## Computed band gap, effective electron mass and effective hole mass of crystals of three elements

Here are 8 crystals of three elements with their band gap, effective electron mass and effective hole mass. None of these numbers were measured. They come from PBE calculations run in CP2K. Before these calculations, the structures had been relaxed with r2SCAN+D3(BJ). Unlike the other values, the mean atomic mass is fixed by the formula alone.

```
crystal	band gap (eV)	electron mass (mₑ)	hole mass (mₑ)	mean atomic mass (u)
TiSnS4 (P3m1)	0.5	0.86	0.236	49.1
WSeS (P3m1)	0.5	0.69	1.028	98.3
TaBiC2 (P6_3mc)	0.9	0.56	0.458	103.5
WSeS (P6_3mc)	1.0	0.52	0.731	98.3
Zr2HfSe6 (R-3)	0.4	0.46	0.490	92.8
SiSnS4 (P3m1)	0.9	0.46	0.640	45.8
SnPbS4 (P3m1)	0.6	0.38	0.990	75.7
MgSn5O6 (Cm)	0.7	0.32	0.790	59.5
```

WSeS (P6_3mc) has the largest band gap in the table, at 1.0 eV. Zr2HfSe6 has the smallest, at 0.4 eV. The band gap and the effective electron mass show no clear link in this table.